The table lists the minimum direct gap, ionisation energy and electron affinity of 8 films with (100) faces, calculated with PBE in SIESTA. The geometries used here come from a relaxation with PBEsol.

```
crystal	crystal structure	film	minimum direct gap (eV)	ionisation energy (eV)	electron affinity (eV)
CsCNO(100)	Pnma	7.8 Å	4.86	5.53	0.67
RbLiS(100)	P4/nmm	8.7 Å	2.53	3.43	0.97
Sc2O3(100)	C2/m	17.2 Å	3.54	5.81	2.29
ZnSiN2(100)	Pna2_1	7.9 Å	2.18	5.51	3.33
HfO2(100)	rutile	12.0 Å	4.07	7.59	3.54
Zn4CdSe5(100)	I-4m2	8.1 Å	1.96	5.68	3.72
GaIn2P3(100)	I-4m2	8.1 Å	1.48	5.11	3.90
Si5C(100)	I-4m2	7.1 Å, H-capped	0.17	4.09	3.93
```

Crystals with a larger electron affinity mostly have a smaller minimum direct gap. HfO2(100) and RbLiS(100) go against this. HfO2(100) has the larger electron affinity (3.54 eV against 0.97 eV), yet its minimum direct gap is larger: 4.07 eV against 2.53 eV. Range of the minimum direct gap: from 0.17 eV for Si5C(100) to 4.86 eV for CsCNO(100).